Calculated substitution energy, maximum gap near the Fermi level and change in volume per atom of 7 point defects in crystals that contain aluminium are given below. Method: r2SCAN. Program: VASP 6.6.1.

| crystal | crystal structure | defect | substitution energy (eV) | max. gap near the Fermi level (eV) | change in volume (%) |
|---|---|---|---|---|---|
| AlN | wurtzite | Mg-doped, cell of 36 atoms | 3.7 | 4.61 | 1.3 |
| Al2O3 | R-3c | V-doped, cell of 40 atoms | 2.3 | 2.61 | 1.4 |
| Ga3AlN4 | P3m1 | S-doped, cell of 32 atoms | 3.0 | 2.10 | 4.4 |
| Al2AsP | R3m | In-doped, cell of 28 atoms | 0.6 | 1.80 | 1.5 |
| AlGaAsP | P3m1 | In-doped, cell of 32 atoms | 0.5 | 1.40 | 1.5 |
| Al4As3P | R3m | Se-doped, cell of 32 atoms | 0.8 | 1.35 | 0.5 |
| AlTlS2 | P6_3/mmc | In-doped, cell of 32 atoms | 1.4 | 0.44 | 2.2 |

Sorting by maximum gap near the Fermi level gives no clear pattern in change in volume per atom.

The defects are neutral. Energies refer to atoms exchanged with the pure elements.